### Calculated density, volume per atom and Fermi velocity for crystals of space group R-3m

The table lists density, volume per atom and Fermi velocity for 11 crystals of space group R-3m. We compute every value with LDA, running SIESTA. Compared with measurement, LDA usually gives slightly smaller volumes and therefore slightly higher densities.

```
crystal  density (g/cm³)  volume per atom (Å³)  mean Fermi velocity (×10⁵ m/s)
ZnCoO2               7.2                  8.98                            1.50
CoNiO2               6.9                  9.06                            2.02
CoPdO2               8.4                  9.80                            4.05
CoPtO2              12.1                  9.84                            6.11
GaSbN2               7.5                 12.15                            4.88
VSnO2                6.4                 13.08                            2.12
VPbO2                8.6                 13.93                            2.17
NbMo                 9.5                 16.51                            6.21
HfTa                15.7                 18.99                            5.32
LiBi                 7.8                 23.10                            9.60
SnPb                 9.6                 28.04                           13.74
```

Volume per atom and Fermi velocity tend to move together here: a larger volume per atom usually comes with a higher Fermi velocity. One exception shows up with VPbO2 and CoPtO2: VPbO2 has the larger volume per atom (13.93 Å³ against 9.84 Å³), and still its Fermi velocity is lower, 2.17 ×10⁵ m/s against 6.11 ×10⁵ m/s.